Films with (110) faces that contain phosphorus: minimum direct gap, electron affinity and ionisation energy

We calculated the minimum direct gap, electron affinity and ionisation energy of 12 films with (110) faces that contain phosphorus with PBE. The calculations were run in GPAW 26.7.0. The results are in the table. The relaxation of the structures was done beforehand, with PBEsol.

```json
[
  {"crystal": "SrCaPBr(110)", "crystal structure": "–", "film": "9 Å, Ca at the surface", "minimum direct gap (eV)": 0.63, "electron affinity (eV)": 2.67, "ionisation energy (eV)": 3.293},
  {"crystal": "B3P2N(110)", "crystal structure": "–", "film": "10 Å, N at the surface", "minimum direct gap (eV)": 0.74, "electron affinity (eV)": 4.05, "ionisation energy (eV)": 4.751},
  {"crystal": "Li4PC2N3(110)", "crystal structure": "Amm2", "film": "8.0 Å", "minimum direct gap (eV)": 3.05, "electron affinity (eV)": 1.84, "ionisation energy (eV)": 4.888},
  {"crystal": "Ga5As2P3(110)", "crystal structure": "–", "film": "10 Å, As at the surface", "minimum direct gap (eV)": 1.61, "electron affinity (eV)": 4.09, "ionisation energy (eV)": 4.945},
  {"crystal": "Na2PS3(110)", "crystal structure": "C2/m", "film": "16.7 Å", "minimum direct gap (eV)": 3.10, "electron affinity (eV)": 2.16, "ionisation energy (eV)": 4.978},
  {"crystal": "B3AsP2(110)", "crystal structure": "–", "film": "10 Å, As at the surface", "minimum direct gap (eV)": 1.76, "electron affinity (eV)": 4.50, "ionisation energy (eV)": 5.035},
  {"crystal": "BeSnP2(110)", "crystal structure": "I-42d", "film": "5.7 Å", "minimum direct gap (eV)": 0.58, "electron affinity (eV)": 4.96, "ionisation energy (eV)": 5.176},
  {"crystal": "Al7As5P2(110)", "crystal structure": "–", "film": "14 Å, P at the surface", "minimum direct gap (eV)": 1.32, "electron affinity (eV)": 4.49, "ionisation energy (eV)": 5.282},
  {"crystal": "GaP(110)", "crystal structure": "zinc blende", "film": "7.7 Å", "minimum direct gap (eV)": 1.92, "electron affinity (eV)": 4.05, "ionisation energy (eV)": 5.325},
  {"crystal": "ZnSnP2(110)", "crystal structure": "I-42d", "film": "4.0 Å", "minimum direct gap (eV)": 1.49, "electron affinity (eV)": 4.13, "ionisation energy (eV)": 5.326},
  {"crystal": "BP(110)", "crystal structure": "–", "film": "10 Å, P at the surface", "minimum direct gap (eV)": 1.51, "electron affinity (eV)": 4.85, "ionisation energy (eV)": 5.362},
  {"crystal": "AlP(110)", "crystal structure": "zinc blende", "film": "9.7 Å", "minimum direct gap (eV)": 1.29, "electron affinity (eV)": 4.61, "ionisation energy (eV)": 5.612}
]
```

Crystals with a larger electron affinity mostly have a higher ionisation energy as well. This is a trend, not a strict rule. The trend does not hold for B3AsP2(110) and GaP(110). B3AsP2(110) has an electron affinity of 4.50 eV and GaP(110) one of 4.05 eV. Still, the ionisation energy of B3AsP2(110) is lower: 5.035 eV against 5.325 eV. One more exception is BeSnP2(110) compared with ZnSnP2(110). Its electron affinity is larger, 4.96 eV against 4.13 eV. Its ionisation energy is lower, 5.176 eV against 5.326 eV.